## Bulk modulus, density and Poisson's ratio across a set of crystals that contain germanium

UPET 0.3.1 was used with PET-MAD-S 1.6 to calculate bulk modulus, density and Poisson's ratio. The calculations cover 11 crystals that contain germanium. The table below gives the results. The mean atomic mass is not a calculated result. It follows directly from the chemical formula.

```
crystal	structure	bulk modulus (GPa)	density (g/cm³)	mean atomic mass (u)	Poisson's ratio
Ti2Ta2Si3Ge	Pm	147.2	8.113	77	0.282
Si2Ge2SnC	Imm2	93.7	4.816	55	0.229
CsGeI2Cl	P4/mmm	21.4	4.375	99	0.259
Si3Ge2Sn	Imm2	70.0	4.144	58	0.257
Ti4InGeC2	P-6m2	129.2	5.908	50	0.207
GeSnBi2Sb2Te8	C2/m	43.0	7.023	134	0.351
HfGe5N8	R-3m	226.9	7.394	47	0.227
TiNbSi2Ge2	F222	138.6	6.266	57	0.194
Ge3Sn2C	Imm2	67.2	5.854	78	0.265
Ba3GeSe4	Pm-3m	43.5	4.935	100	0.267
GeSn2Te2Se	P-3m1	43.0	6.191	107	0.249
```

As a rule, the mean atomic mass is higher in crystals whose Poisson's ratio is higher. Compare Ti2Ta2Si3Ge with GeSn2Te2Se. The Poisson's ratio is 0.282 for Ti2Ta2Si3Ge and 0.249 for GeSn2Te2Se, so it is higher for Ti2Ta2Si3Ge. The mean atomic mass is 77 u for Ti2Ta2Si3Ge and 107 u for GeSn2Te2Se, which is lower for Ti2Ta2Si3Ge. The comparison of HfGe5N8 with TiNbSi2Ge2 gives another exception. HfGe5N8 reaches the higher Poisson's ratio of the two, with 0.227 for HfGe5N8 and 0.194 for TiNbSi2Ge2. For mean atomic mass, the value of HfGe5N8 is lower, with 47 u for HfGe5N8 and 57 u for TiNbSi2Ge2. CsGeI2Cl and Si3Ge2Sn have nearly the same Poisson's ratio, 0.259 and 0.257. Their mean atomic mass differs clearly, with 99 u for CsGeI2Cl and 58 u for Si3Ge2Sn.